### The volume per atom and minimum direct gap of crystals of space group I4_1md

This table gives the volume per atom and minimum direct gap of 12 crystals of space group I4_1md. The figures were calculated, using PBEsol within Quantum ESPRESSO.

| crystal | volume per atom (Å³) | minimum direct gap (eV) |
|---|---|---|
| PdF4 | 12.822 | 0.8 |
| TaN | 10.628 | 0.9 |
| NbRhO4 | 11.079 | 0.9 |
| TaRhO4 | 11.049 | 1.0 |
| GeSnO4 | 10.830 | 1.1 |
| LaAgSeO | 19.550 | 1.1 |
| Ba2S3 | 27.791 | 1.5 |
| Ga2TeS2 | 25.061 | 2.1 |
| HfTiO4 | 11.403 | 2.6 |
| TaAlO4 | 10.257 | 2.6 |
| HfSiO4 | 10.184 | 3.3 |
| ScTaO4 | 11.710 | 3.5 |

Across the table, the minimum direct gap does not follow the volume per atom in any clear way.